The elastic constants C12 of 7 crystals of four elements were obtained from LDA calculations performed with CP2K and are collected in the table. Unlike the other quantities, the mean atomic mass follows from the composition alone and was not obtained from the calculations.

| crystal | structure | mean atomic mass (u) | C12 (GPa) |
|---|---|---|---|
| GeSnBi2Te5 | R3m | 138.6 | 26.5 |
| Ge2Sn2TeSe3 | P4/mmm | 93.4 | 7.8 |
| InBAsP | R3m | 57.9 | 49.0 |
| YSc2InN4 | I4/mmm | 43.7 | 108.0 |
| AlBSbN | P-6m2 | 43.4 | 125.5 |
| AlBAsN | P-6m2 | 31.7 | 139.3 |
| AlBPN | P-6m2 | 20.7 | 155.1 |

The mean atomic mass and the elastic constant C12 are found to change in opposite directions in most cases. GeSnBi2Te5 goes against this: its mean atomic mass is higher than that of Ge2Sn2TeSe3 (138.6 u against 93.4 u), yet its elastic constant C12 is higher (26.5 GPa against 7.8 GPa). The extremes of the elastic constant C12 are given by AlBPN with 155.1 GPa at the upper end and by Ge2Sn2TeSe3 with 7.8 GPa at the lower end. The 4 crystals that contain nitrogen have a mean elastic constant C12 of 132.0 GPa, while the mean for the others is 27.8 GPa.